For 9 crystals of two elements I computed the density of states near the Fermi level, elastic constant C44, density and volume per atom with HSE06. The calculations were carried out in the unnamed plane-wave code, and the table summarizes the results.

```
crystal               DOS within 0.2 eV of the Fermi level (states/eV per atom)  C44 (GPa)  density (g/cm³)  volume per atom (Å³)
V2Al (I4/mmm)                                                               0.5     123.19              5.1                 13.89
Ta3Pt (Pm-3n)                                                               0.9      88.11             17.8                 17.20
CoMo2 (I4/mcm)                                                              0.7     141.77             10.2                 13.61
VAu3 (Cu3Au type)                                                           0.4      40.56             15.2                 17.49
ZrC (rock salt)                                                             0.1     175.40              6.6                 12.90
GaPd (CsCl type)                                                            0.3      41.02             10.0                 14.70
Zn2Sn (antifluorite)                                                        0.2      14.46              6.3                 21.97
VMo7 (P4/mmm)                                                               0.5     107.53              9.9                 15.10
CdPd (CsCl type)                                                            0.3      67.61             10.6                 17.18
```

Of the crystals in the table, ZrC has the highest elastic constant C44, 175.40 GPa, and Zn2Sn has the lowest, 14.46 GPa. I observe a general tendency for the volume per atom to be smaller in crystals whose elastic constant C44 is higher, with some exceptions. The trend breaks down for Ta3Pt relative to GaPd. Its elastic constant C44 is higher, at 88.11 GPa against 41.02 GPa, but its volume per atom is larger, at 17.20 Å³ against 14.70 Å³.